**Worked example: change in volume per atom and distance to the site's neighbours of point defects in crystals that contain oxygen**

Below are 11 point defects in crystals that contain oxygen. For each one the change in volume per atom and distance to the site's neighbours were calculated with SevenNet-0+D3(BJ), using SevenNet 0.13.0.

| crystal | crystal structure | defect | change in volume (%) | mean distance to neighbours (Å) |
|---|---|---|---|---|
| MgCdS2O8 | Amm2 | 12.5% N | -0.577 | 1.565 |
| MgZnSiO4 | I2_12_12_1 | Cd-doped, cell of 28 atoms | 2.666 | 2.178 |
| InGaZnO4 | R3m | P-doped, cell of 28 atoms | 4.595 | 2.368 |
| Sc2AlInO6 | R3 | Mo-doped, cell of 40 atoms | -0.726 | 2.168 |
| LiTaO3 | R3c | 25% Hf | 1.593 | 2.076 |
| MgTiO3 | R-3 | 16.7% P | 14.410 | 2.507 |
| Zr3HfO8 | Pmm2 | V-doped, cell of 48 atoms | 0.165 | 1.903 |
| MgZn2O3 | I-4m2 | La-doped, cell of 30 atoms | 5.576 | 2.289 |
| Sc2TaNbO8 | Immm | 4.17% N | 0.728 | 2.049 |
| ZrO2 | P4_2/mnm | 6.25% F | 1.018 | 2.306 |
| TiO2 | P4_2/mnm | Ce-doped, cell of 24 atoms | 7.361 | 2.213 |

The change in volume per atom ranges from -0.726 % for Mo-doped Sc2AlInO6 to 14.410 % for MgTiO3 with 16.7% P. Sort the crystals by change in volume per atom. The distance to the site's neighbours then mostly grows as well. So a larger change in volume per atom tends to mean a larger distance to the site's neighbours. Not every pair follows the trend. Take Cd-doped MgZnSiO4 and ZrO2 with 6.25% F, with a change in volume per atom of 2.666 % and 1.018 %. The distance to the site's neighbours values are 2.178 Å and 2.306 Å. So the distance to the site's neighbours of Cd-doped MgZnSiO4 is smaller, against the trend.